Density of states near the Fermi level and distance to the site's neighbours of point defects in crystals that contain phosphorus

Unnamed-code calculations at the r2SCAN level supplied the density of states near the Fermi level and distance to the site's neighbours of the 8 point defects in crystals that contain phosphorus collected here.

| crystal | crystal structure | defect | DOS within 0.4 eV of the Fermi level (states/eV per atom) | mean distance to neighbours (Å) |
|---|---|---|---|---|
| Al2Ga4PN5 | P3m1 | Zn-doped, cell of 48 atoms | 0.04 | 2.0495 |
| Al6Ga2P3N5 | R3m | Sn-doped, cell of 48 atoms | 0.11 | 2.4736 |
| Ta2AsP | Imm2 | Zr-doped, cell of 36 atoms | 0.19 | 2.6243 |
| BaZn2P2 | I4/mmm | 25% Ga | 0.22 | 2.4558 |
| TaNb3PN3 | Pm | C-doped, cell of 32 atoms | 0.24 | 2.3187 |
| MgPt5P | P4/mmm | As-doped, cell of 28 atoms | 0.39 | 2.4913 |
| ZrRuP | Pnma | 12.5% Hf | 0.51 | 2.8531 |
| NiMoP | P-62m | 16.7% As | 0.63 | 2.2923 |

Zn-doped Al2Ga4PN5 has the lowest density of states near the Fermi level in the set, 0.04 states/eV per atom, while that of NiMoP with 16.7% As is the highest, at 0.63 states/eV per atom. Set against each other, the densities of states near the Fermi level and distances to the site's neighbours of these crystals scatter without a clear pattern. Splitting the table helps: the 3 entries that contain nitrogen average 0.13 states/eV per atom in density of states near the Fermi level, the remaining ones 0.39 states/eV per atom.